The density of states near the Fermi level and Fermi velocity shown in the table for 7 crystals with the Heusler structure are not measured but computed, using LDA as implemented in Quantum ESPRESSO. It should be kept in mind that the geometries come from a prior relaxation with PBE. The mean atomic mass requires no calculation of the crystal at all, since it follows from the formula.

```
crystal,DOS within 0.2 eV of the Fermi level (states/eV per atom),mean atomic mass (u),mean Fermi velocity (×10⁵ m/s)
ZrCu2Hg,0.34,105,5.7
ZrCu2Au,0.60,104,4.6
ZrCdCu2,0.36,83,5.4
ZrCu2Ag,0.75,82,4.1
Al2AgPd,0.21,67,12.4
LiGa2Ru,0.43,62,7.0
ZrAlCu2,0.32,61,7.0
```

A general trend links the two properties, in that a higher Fermi velocity usually comes with a lower density of states near the Fermi level. Compare LiGa2Ru with ZrCu2Hg: LiGa2Ru has the higher Fermi velocity, 7.0 ×10⁵ m/s against 5.7 ×10⁵ m/s, while its density of states near the Fermi level of 0.43 states/eV per atom is higher than the 0.34 states/eV per atom of ZrCu2Hg. Al2AgPd stands out with a Fermi velocity of 12.4 ×10⁵ m/s, the highest in the table, while the Fermi velocity of ZrCu2Ag, at 4.1 ×10⁵ m/s, is the lowest.